## Longitudinal speed of sound and mean nearest-neighbour distance for crystals that contain magnesium

For 6 crystals that contain magnesium, longitudinal speed of sound and mean nearest-neighbour distance were calculated with revPBE+D3, using SIESTA 5.4.2.

| crystal | longitudinal speed of sound (km/s) | mean nearest-neighbour distance (Å) |
|---|---|---|
| MgSiN2 (I-42d) | 9.953 | 1.849 |
| MgF2 (Pbcn) | 6.926 | 2.001 |
| MgSiAs2 (I-42d) | 5.221 | 2.434 |
| MgZn2Te2Se (P3m1) | 3.720 | 2.614 |
| MgCd2Te2Se (P3m1) | 3.324 | 2.702 |
| MgHg2Te2Se (P3m1) | 2.970 | 2.705 |

The mean nearest-neighbour distance and the longitudinal speed of sound put the crystals in strictly opposite orders. Mean longitudinal speed of sound: 3.338 km/s for the 3 crystals that contain selenium, 7.367 km/s for the rest.